What follows is a table of maximum zone-centre phonon frequency without LO shift and longitudinal speed of sound for 10 crystals of space group R-3m, computed with MACE at the MACE-MPA-0 level.

```
crystal     max. phonon at Γ, no LO shift (cm⁻¹)  longitudinal speed of sound (km/s)
Co2RhIr                                    232.1                               5.720
Hf2V2WC5                                   642.8                               7.091
MgZn4O5                                    531.2                               6.656
Al4InN5                                    754.5                               9.055
Sc2AlGa2N5                                 661.4                               8.284
GeB4                                       775.9                               7.981
BaGeO3                                     637.6                               5.420
Mg4Zn3O7                                   571.7                               7.391
KGaO2                                      526.2                               6.160
Ta2Al3Pt                                   450.6                               5.477
```

As a rule, though not without exceptions, the crystals whose longitudinal speed of sound is higher are also those whose maximum zone-centre phonon frequency without LO shift is higher. One departure from this trend is KGaO2: its longitudinal speed of sound of 6.160 km/s is higher than that of BaGeO3 (5.420 km/s), yet its maximum zone-centre phonon frequency without LO shift, 526.2 cm⁻¹, is lower than the 637.6 cm⁻¹ of BaGeO3.